# Data brief: minimum direct gaps of crystals that contain lead

Calculations with PBEsol in VASP 6.6.1 gave the minimum direct gaps of 7 crystals that contain lead, which are listed in the table. Mean atomic masses were taken from the chemical formulas, not from the calculations.

| crystal | minimum direct gap (eV) | mean atomic mass (u) |
|---|---|---|
| PbTe (zinc blende) | 1.11 | 167.40 |
| Sc2Pb3O5F2 (I4/mmm) | 2.37 | 69.13 |
| Ge4PbTe3Se2 (Cm) | 0.26 | 103.85 |
| KPb2IO6 (Fm-3m) | 2.28 | 67.64 |
| Cs2SnPbBr6 (P4/m) | 0.96 | 107.12 |
| Ca2PbF6 (P-3m1) | 4.92 | 44.59 |
| Tl2Pb3O5F2 (I4/mmm) | 1.41 | 95.70 |

Ca2PbF6 had the largest minimum direct gap, at 4.92 eV, and Ge4PbTe3Se2 the smallest, at 0.26 eV. In general, the minimum direct gap was smaller where the mean atomic mass was higher. PbTe (mean atomic mass 167.40 u, minimum direct gap 1.11 eV) and Ge4PbTe3Se2 (mean atomic mass 103.85 u, minimum direct gap 0.26 eV) did not fit: the crystal with the higher mean atomic mass had the larger minimum direct gap. Averaged over the 3 crystals that contain fluorine, the minimum direct gap was 2.90 eV, against 1.15 eV for the rest.